Mean nearest-neighbour distance and density for a set of crystals of space group R-3m

The table covers 8 crystals of space group R-3m. Their mean nearest-neighbour distance and density were not measured but calculated, using PET-MAD-S 1.6 as implemented in UPET. No calculation was needed for the mean atomic mass, which followed from the formula.

| crystal | mean nearest-neighbour distance (Å) | mean atomic mass (u) | density (g/cm³) |
|---|---|---|---|
| HgSnSe2 | 2.931 | 119.31 | 7.811 |
| Cd2NF | 2.377 | 64.46 | 7.447 |
| KBiO2 | 2.515 | 70.02 | 6.688 |
| InTlS2 | 2.794 | 95.83 | 6.555 |
| GaInP2 | 2.617 | 61.62 | 5.475 |
| CaZnO2 | 2.245 | 34.36 | 4.934 |
| Sc5Al2N7 | 2.167 | 26.91 | 4.298 |
| KClF2 | 2.079 | 28.14 | 2.702 |

Of all entries, HgSnSe2 had the highest density, at 7.811 g/cm³, and KClF2 the lowest, at 2.702 g/cm³. Where the density was higher, the mean atomic mass was mostly higher too.

Not every pair followed it. Cd2NF had a higher density than InTlS2 (7.447 g/cm³ against 6.555 g/cm³), but a mean atomic mass of 64.46 u, which was lower than the 95.83 u of InTlS2. The volume per atom of InTlS2 is 24.3 Å³, while that of Cd2NF is 14.4 Å³. This is why InTlS2 ends up less dense than Cd2NF, even though its atoms are heavier on average.